# Notes on lattice parameter c and mean nearest-neighbour distance of crystals with the wurtzite structure

For 6 crystals with the wurtzite structure I calculated the lattice parameter c and mean nearest-neighbour distance with Tersoff, using LAMMPS 22 Jul 2025. The results are in the table. I did not calculate the mean atomic mass. It is fixed by the formula of each crystal.

| crystal | mean atomic mass (u) | c (Å) | mean nearest-neighbour distance (Å) |
|---|---|---|---|
| SiC | 20 | 5.0337 | 1.89 |
| GaN | 42 | 5.1943 | 1.95 |
| BeO | 13 | 4.5034 | 1.69 |
| ZnO | 41 | 5.2564 | 1.97 |
| GaAs | 72 | 6.5272 | 2.45 |
| SiGe | 50 | 6.3989 | 2.40 |

Of all entries, GaAs comes out with the largest lattice parameter c (6.5272 Å). The smallest lattice parameter c is that of BeO, at 4.5034 Å. Ranking the entries by mean nearest-neighbour distance gives precisely the ranking by lattice parameter c.